# Table of transverse speed of sound and elastic constant C44: crystals that contain silicon

We ran MACE-MPA-0+D3(BJ) calculations in MACE for 16 crystals that contain silicon, and the table shows the resulting transverse speed of sound and elastic constant C44. The mean atomic mass column needs no calculation of its own, since the formula fixes it.

| crystal | structure | mean atomic mass (u) | transverse speed of sound (km/s) | C44 (GPa) |
|---|---|---|---|---|
| HfSi5N8 | R-3m | 30.78 | 6.2 | 203.8 |
| Mg2SiGeN4 | I-4 | 25.67 | 4.9 | 163.9 |
| MgSiO3 | R32 | 20.08 | 5.7 | 126.8 |
| MgSc2SiO6 | P-6m2 | 23.83 | 3.6 | 110.8 |
| Mg4TiSiO8 | F-43m | 21.51 | 5.2 | 100.9 |
| Ca2SiGeN4 | I-4 | 29.61 | 4.0 | 92.3 |
| ZrSiTe | P4/nmm | 82.30 | 3.4 | 81.1 |
| LaTaSiGeO8 | I-4m2 | 45.71 | 3.6 | 78.7 |
| SiGeO4 | F-43m | 27.45 | 4.2 | 64.1 |
| Be2SiGeAs4 | I-4 | 52.30 | 3.1 | 57.4 |
| SiO2 | P3_121 | 20.03 | 4.0 | 56.5 |
| Zn4Si3GeAs8 | P-4 | 63.61 | 2.5 | 42.9 |
| GaSiO3 | P-31m | 29.16 | 4.0 | 32.4 |
| Si3Pb3N8 | P-6 | 58.42 | 2.1 | 28.1 |
| Zn4Si3GeSb8 | P-4 | 87.03 | 1.8 | 26.9 |
| Ag2HgSiTe4 | I-42m | 119.35 | 1.3 | 15.1 |

On the whole, elastic constant C44 and transverse speed of sound rise together here: a higher elastic constant C44 usually comes with a higher transverse speed of sound. An example that goes the other way: the elastic constant C44 of MgSc2SiO6 (110.8 GPa) is higher than that of SiGeO4 (64.1 GPa), and still MgSc2SiO6 has a lower transverse speed of sound, 3.6 km/s compared with 4.2 km/s. The 4 crystals that contain magnesium have a mean elastic constant C44 of 125.6 GPa. The others average 64.9 GPa. The highest elastic constant C44 in this set belongs to HfSi5N8 (203.8 GPa). The lowest belongs to Ag2HgSiTe4 (15.1 GPa).